# Band gap and mean nearest-neighbour distance of films that contain indium

We ran LDA calculations in SIESTA for 7 films that contain indium. The table shows the resulting band gap and mean nearest-neighbour distance.

```
crystal,crystal structure,film,band gap (eV),mean nearest-neighbour distance (Å)
InN(110),zinc blende,5.3 Å,0.64,2.09
ScInN2(110),P4/mmm,9.2 Å,0.20,2.20
In2SbN(110),–,"9 Å, N at the surface",0.00,2.38
Li2InPt3(11-20),–,"8 Å, In at the surface",0.00,2.63
In2Cu3Au3Sb4(10-10),–,"11 Å, In at the surface",0.00,2.68
Li5Al9In6(100),–,"10 Å, In at the surface",0.00,2.81
InAg3(111),Cu3Au type,4.8 Å,0.00,2.90
```

Crystals with a larger mean nearest-neighbour distance tend to have a smaller band gap.